## Calculated elastic constant C13 and Young's modulus of crystals of three elements

This section reports the elastic constant C13 and Young's modulus of 17 crystals of three elements. The values were calculated with the unnamed plane-wave code, using PBE.

```
crystal           C13 (GPa)  Young's modulus (GPa)
TaNbN2 (P-6m2)        167.6                    508
TiNbC2 (P4/mmm)       110.9                    499
TaNbN (P4/nmm)        182.5                    284
HfSiC2 (P6_3mc)       115.0                    157
AlInPt5 (P4/mmm)      150.3                    152
MgSnN2 (R3m)           53.4                    141
Sc4S3O3 (R32)          76.1                    124
Ga3AsP2 (P3m1)         31.2                    117
LiMgP (P-62m)          22.0                    105
MgZnSe2 (P4/mmm)       42.2                     92
Al2SbP (P3m1)          29.5                     88
GeSnO3 (R32)           89.7                     85
LaMgTl (P-62m)         32.4                     75
InBSb2 (R3m)           36.6                     56
MnHgS2 (P-4m2)         49.1                     44
Pd2BiAs (P-6m2)        94.7                     39
Cs4PBr (R-3m)           4.9                      9
```

A broad positive relation between elastic constant C13 and Young's modulus is observed: a higher elastic constant C13 mostly goes with a higher Young's modulus. A counterexample is Pd2BiAs, whose elastic constant C13 (94.7 GPa) is higher than that of Ga3AsP2 (31.2 GPa) but whose Young's modulus (39 GPa) is lower than the value for Ga3AsP2 (117 GPa). Of the crystals listed, TaNbN has the highest elastic constant C13, 182.5 GPa, and Cs4PBr has the lowest elastic constant C13, 4.9 GPa.